# Refractive index at 589 nm and band gap of crystals that contain silicon: calculated values

Listed below are 11 crystals that contain silicon with their refractive index at 589 nm and band gap. These are calculated values, obtained with PBEsol in GPAW.

```json
[
  {"crystal": "Ca3SiO", "structure": "Pm-3m", "refractive index at 589 nm": 3.795, "band gap (eV)": 0.0},
  {"crystal": "CaAu2SiS4", "structure": "I222", "refractive index at 589 nm": 3.189, "band gap (eV)": 0.9},
  {"crystal": "RuSi2", "structure": "P4/mmm", "refractive index at 589 nm": 3.672, "band gap (eV)": 0.0},
  {"crystal": "CdCu2SiSe4", "structure": "I-42m", "refractive index at 589 nm": 3.313, "band gap (eV)": 0.3},
  {"crystal": "SiSn6O8", "structure": "F-43m", "refractive index at 589 nm": 2.829, "band gap (eV)": 1.3},
  {"crystal": "Nb3Si", "structure": "Pm-3n", "refractive index at 589 nm": 3.575, "band gap (eV)": 0.0},
  {"crystal": "CaAg2SiS4", "structure": "I222", "refractive index at 589 nm": 3.272, "band gap (eV)": 0.4},
  {"crystal": "FeRuSi4", "structure": "P4/mmm", "refractive index at 589 nm": 3.766, "band gap (eV)": 0.0},
  {"crystal": "Cu2SiSe3", "structure": "Cc", "refractive index at 589 nm": 3.533, "band gap (eV)": 0.3},
  {"crystal": "SiN2", "structure": "Pa-3", "refractive index at 589 nm": 2.413, "band gap (eV)": 5.1},
  {"crystal": "Si2PN3", "structure": "P2_1", "refractive index at 589 nm": 3.220, "band gap (eV)": 1.8}
]
```

- The band gap and the refractive index at 589 nm tend to move in opposite directions: crystals with a larger band gap mostly show a lower refractive index at 589 nm.
- This does not hold for Si2PN3 and CaAu2SiS4. The band gap of Si2PN3 is larger, at 1.8 eV against 0.9 eV, but its refractive index at 589 nm is higher, at 3.220 against 3.189.
- The refractive index at 589 nm ranges from 2.413 for SiN2 to 3.795 for Ca3SiO.